Calculated work function and density of states near the Fermi level for films that contain zinc

The table lists work function and density of states near the Fermi level for 13 films that contain zinc, calculated with PBEsol in GPAW 26.7.0.

```json
[
  {"crystal": "Li7Zn2Al6(10-11)", "crystal structure": "–", "film": "11 Å, Zn at the surface", "work function (eV)": 3.73, "DOS within 0.2 eV of the Fermi level (states/eV per atom)": 0.257},
  {"crystal": "MgZn2(001)", "crystal structure": "C2/c", "film": "9.7 Å", "work function (eV)": 3.78, "DOS within 0.2 eV of the Fermi level (states/eV per atom)": 0.284},
  {"crystal": "ZnBeHg2(001)", "crystal structure": "P2_1", "film": "12.6 Å", "work function (eV)": 4.45, "DOS within 0.2 eV of the Fermi level (states/eV per atom)": 0.325},
  {"crystal": "MnZnSe2(10-10)", "crystal structure": "P-3m1", "film": "6.5 Å", "work function (eV)": 4.91, "DOS within 0.2 eV of the Fermi level (states/eV per atom)": 0.340},
  {"crystal": "ZnCdPt2(110)", "crystal structure": "–", "film": "8 Å, Cd at the surface", "work function (eV)": 4.66, "DOS within 0.2 eV of the Fermi level (states/eV per atom)": 0.346},
  {"crystal": "LiZn2HgP2(110)", "crystal structure": "–", "film": "8 Å, Hg at the surface", "work function (eV)": 4.90, "DOS within 0.2 eV of the Fermi level (states/eV per atom)": 0.368},
  {"crystal": "ZnSiSbAs(11-20)", "crystal structure": "R3m", "film": "6.1 Å", "work function (eV)": 5.01, "DOS within 0.2 eV of the Fermi level (states/eV per atom)": 0.449},
  {"crystal": "NaLaZn2Ag2(010)", "crystal structure": "Cm", "film": "7.0 Å", "work function (eV)": 3.42, "DOS within 0.2 eV of the Fermi level (states/eV per atom)": 0.637},
  {"crystal": "ZnInNiBi(11-20)", "crystal structure": "P3m1", "film": "6.4 Å", "work function (eV)": 4.46, "DOS within 0.2 eV of the Fermi level (states/eV per atom)": 0.648},
  {"crystal": "ZnRu2Si(110)", "crystal structure": "P4/mmm", "film": "8.2 Å", "work function (eV)": 4.82, "DOS within 0.2 eV of the Fermi level (states/eV per atom)": 1.035},
  {"crystal": "VZn3(111)", "crystal structure": "Cu3Au type", "film": "8.7 Å", "work function (eV)": 4.42, "DOS within 0.2 eV of the Fermi level (states/eV per atom)": 1.050},
  {"crystal": "Zr2Hf2ZnAg(110)", "crystal structure": "–", "film": "9 Å, Ag at the surface", "work function (eV)": 4.13, "DOS within 0.2 eV of the Fermi level (states/eV per atom)": 1.076},
  {"crystal": "Zr4ZnPt(100)", "crystal structure": "–", "film": "11 Å, Zr at the surface", "work function (eV)": 3.92, "DOS within 0.2 eV of the Fermi level (states/eV per atom)": 1.215}
]
```

The density of states near the Fermi level ranges from 0.257 states/eV per atom for Li7Zn2Al6(10-11) up to 1.215 states/eV per atom for Zr4ZnPt(100). The work functions do not follow the densities of states near the Fermi level in any recognisable pattern.